Results on band gaps for crystals with the rock-salt structure that contain fluorine

For 6 crystals with the rock-salt structure that contain fluorine, the band gaps have been calculated with PBEsol, using FLEUR. The results are collected in the table below. The geometries were not relaxed in the present calculations. They had been relaxed earlier with r2SCAN. It should be stated that the mean atomic mass follows from the formula alone and is not a calculated quantity.

<table>
<tr><th>crystal</th><th>band gap (eV)</th><th>mean atomic mass (u)</th></tr>
<tr><td>LiF</td><td>9.22</td><td>13.0</td></tr>
<tr><td>NaF</td><td>6.35</td><td>21.0</td></tr>
<tr><td>KF</td><td>6.11</td><td>29.0</td></tr>
<tr><td>RbF</td><td>5.57</td><td>52.2</td></tr>
<tr><td>AgF</td><td>0.00</td><td>63.4</td></tr>
<tr><td>CsF</td><td>5.29</td><td>76.0</td></tr>
</table>

Of the crystals in the table, LiF has the largest band gap, at 9.22 eV, and AgF the smallest, at 0.00 eV. A larger band gap is, for the most part, accompanied by a lower mean atomic mass.

The comparison of CsF with AgF runs against this tendency. Although the band gap of CsF is larger, at 5.29 eV compared with 0.00 eV, its mean atomic mass of 76.0 u is higher than the 63.4 u of AgF. In the series LiF 9.22 eV, NaF 6.35 eV, KF 6.11 eV, RbF 5.57 eV, CsF 5.29 eV, only one element changes, moving down a single group of the periodic table, and the band gap falls at each step.